This table reports calculated bulk modulus and mean nearest-neighbour distance for 16 crystals with the rock-salt structure. The calculations were made with vdW-DF-cx in SIESTA 5.4.2.

\begin{tabular}{lrr}
\hline
crystal & bulk modulus (GPa) & mean nearest-neighbour distance (Å) \\
\hline
NaBr & 20.6 & 3.00 \\
NaF & 41.2 & 2.36 \\
SnTe & 43.2 & 3.18 \\
MgTe & 48.6 & 2.99 \\
InSb & 53.5 & 3.05 \\
AlTe & 55.4 & 2.94 \\
PbS & 57.8 & 2.98 \\
CdTe & 58.5 & 3.02 \\
CaS & 61.2 & 2.83 \\
AlS & 71.9 & 2.59 \\
LuSe & 92.5 & 2.80 \\
LuS & 111.4 & 2.67 \\
ScN & 205.9 & 2.24 \\
ZrN & 271.6 & 2.29 \\
TiN & 290.2 & 2.11 \\
BN & 377.6 & 1.75 \\
\hline
\end{tabular}

Where one crystal has a higher bulk modulus than another, its mean nearest-neighbour distance is in most cases smaller. CdTe does not fit this tendency: its bulk modulus is higher than that of NaF (58.5 GPa against 41.2 GPa), yet its mean nearest-neighbour distance is larger (3.02 Å against 2.36 Å). The bulk modulus ranges from 20.6 GPa for NaBr to 377.6 GPa for BN.